### Effective electron mass and minimum direct gap across crystals that contain fluorine

We calculate the effective electron mass and minimum direct gap of 10 crystals that contain fluorine with LDA, running GPAW, and collect the results in this table. All structures use geometries that PBEsol relaxed beforehand. Unlike the other columns, the mean atomic mass follows from the formula rather than from the calculations.

| crystal | structure | mean atomic mass (u) | electron mass (mₑ) | minimum direct gap (eV) |
|---|---|---|---|---|
| Be3CdF8 | C2/m | 24 | 0.62 | 5.1 |
| BaCuTeF | P4/nmm | 87 | 0.32 | 0.9 |
| ZnF2 | P3_121 | 34 | 0.50 | 3.6 |
| BeF2 | P3_121 | 16 | 0.61 | 8.1 |
| CdF2 | P3_121 | 50 | 0.33 | 2.0 |
| BaCuSF | P4/nmm | 63 | 0.48 | 1.5 |
| Zn3CdF8 | C2/m | 38 | 0.42 | 2.9 |
| PbF2 | Pnma | 82 | 0.88 | 4.4 |
| BaCdAsF | P4/nmm | 86 | 0.24 | 0.8 |
| SrClF | P4/nmm | 47 | 0.54 | 5.6 |

At 8.1 eV, the minimum direct gap of BeF2 is the largest in the table. BaCdAsF sits at the other end with 0.8 eV. As a rule, though not without exceptions, the minimum direct gap is larger where the effective electron mass is larger. The tendency does not hold for PbF2 and BeF2. Although PbF2 has a larger effective electron mass (0.88 mₑ, against 0.61 mₑ for BeF2), its minimum direct gap of 4.4 eV is smaller than the 8.1 eV of BeF2.